### A table of Poisson's ratio, elastic constant C44 and longitudinal speed of sound for crystals of three elements

Each row of the table is one of 12 crystals of three elements, and the columns give the Poisson's ratio, elastic constant C44 and longitudinal speed of sound. These numbers were not measured but calculated, with MACE-MPA-0 in MACE.

| crystal | Poisson's ratio | C44 (GPa) | longitudinal speed of sound (km/s) |
|---|---|---|---|
| BeGeN2 (I-42d) | 0.21 | 204 | 9.001 |
| TiVC (P4/nmm) | 0.25 | 130 | 8.939 |
| Lu2Si2O7 (Fd-3m) | 0.27 | 101 | 6.967 |
| MgZnO2 (P3m1) | 0.35 | 41 | 6.678 |
| GaInO3 (R-3) | 0.32 | 66 | 6.313 |
| LuGaO3 (cubic perovskite) | 0.30 | 82 | 5.979 |
| FeNi4Pd (P-3m1) | 0.32 | 73 | 5.717 |
| TaNb2P3 (P-3m1) | 0.28 | 144 | 5.631 |
| Ge2SnC (R3m) | 0.34 | 30 | 4.815 |
| Na4PtO4 (I4/m) | 0.30 | 14 | 3.617 |
| HfSn3Se8 (R-3m) | 0.26 | 14 | 2.956 |
| Cs3CuO (P6_3/mmc) | 0.27 | 5 | 2.229 |

As a rule, crystals with a higher elastic constant C44 also have a higher longitudinal speed of sound, though the rule does not hold in every case. TaNb2P3 does not follow this pattern. Its elastic constant C44 of 144 GPa is higher than the 41 GPa of MgZnO2, yet its longitudinal speed of sound, 5.631 km/s, is lower than that of MgZnO2 (6.678 km/s). The elastic constant C44 spans a range from 5 GPa for Cs3CuO up to 204 GPa for BeGeN2. These are the lowest and highest values in the table.